The table covers 9 point defects in crystals that contain nitrogen. Its columns give the gap between filled and empty levels and maximum shift of a host atom. Every value comes from a calculation with HSE06 in the unnamed code.

| crystal | crystal structure | defect | gap between filled and empty levels (eV) | max. shift of a host atom (Å) |
|---|---|---|---|---|
| ZnN6 | C2 | N vacancy (site 6 of 8), cell of 41 atoms | 2.452 | 1.22 |
| SrN6 | Fddd | N vacancy (3-fold site), cell of 55 atoms | 1.421 | 0.85 |
| HC2N3 | Cmc2_1 | N interstitial, cell of 49 atoms | 2.344 | 0.80 |
| Y2CN2O2 | P6_3/mmc | C vacancy, cell of 41 atoms | 2.302 | 0.59 |
| BaCuN | C2/c | H interstitial, cell of 37 atoms | 0.000 | 0.21 |
| LiH3C3N3ClO3 | R3m | O vacancy, cell of 27 atoms | 4.916 | 0.18 |
| PdN2O6 | – | O vacancy (site 1 of 3), sheet, cell of 35 atoms | 3.677 | 0.13 |
| SiGe4SnN8 | I-4 | Si-on-Ge antisite, cell of 28 atoms | 3.238 | 0.10 |
| AlGa6P4N3 | R3m | Al-on-Ga antisite (site 2 of 6), cell of 42 atoms | 0.000 | 0.01 |

The maximum shift of a host atom and the gap between filled and empty levels are not clearly related here. The crystals that contain oxygen number 3. They have a mean gap between filled and empty levels of 3.632 eV. For the rest it is 1.576 eV.